**Crystals of two elements: volume per atom, longitudinal speed of sound, transverse speed of sound and maximum zone-centre phonon frequency without LO shift**

We calculated the volume per atom, longitudinal speed of sound, transverse speed of sound and maximum zone-centre phonon frequency without LO shift of 12 crystals of two elements with PET-OMAD-S in UPET, and the table summarizes the results.

```
crystal    structure  volume per atom (Å³)  longitudinal speed of sound (km/s)  transverse speed of sound (km/s)  max. phonon at Γ, no LO shift (cm⁻¹)
CsNa2       P6_3/mmc                  53.8                               1.980                             1.108                                119.57
Ca5Bi3      P6_3/mcm                  31.4                               3.471                             2.098                                229.99
InP         P4_2/mnm                  26.8                               4.404                             2.156                                338.19
Ge9Sn             Cm                  23.9                               4.431                             2.533                                276.01
AlP         wurtzite                  20.5                               7.606                             4.139                                431.66
LuRh2    cubic Laves                  16.8                               4.525                             2.288                                286.03
NbAl            Cmmm                  16.4                               6.034                             3.087                                314.59
ScRh       CsCl type                  16.1                               5.207                             2.571                                197.44
Li2Ga5        P4/mbm                  16.1                               3.743                             1.917                                367.25
AlP        rock salt                  15.9                               7.662                             3.941                                245.34
NbGa3         I4/mmm                  15.5                               5.144                             2.917                                235.59
W3Ge4         I4/mmm                  15.0                               5.291                             3.123                                254.51
```

Crystals with a higher transverse speed of sound mostly have a higher longitudinal speed of sound as well, though this is a tendency and not a strict rule. Compare Ca5Bi3 with Li2Ga5. Although Ca5Bi3 has the higher transverse speed of sound (2.098 km/s versus 1.917 km/s), its longitudinal speed of sound of 3.471 km/s is lower than the 3.743 km/s of Li2Ga5. Looking at the longitudinal speed of sound column, the largest value is 7.662 km/s for AlP (rock salt) and the smallest is 1.980 km/s for CsNa2.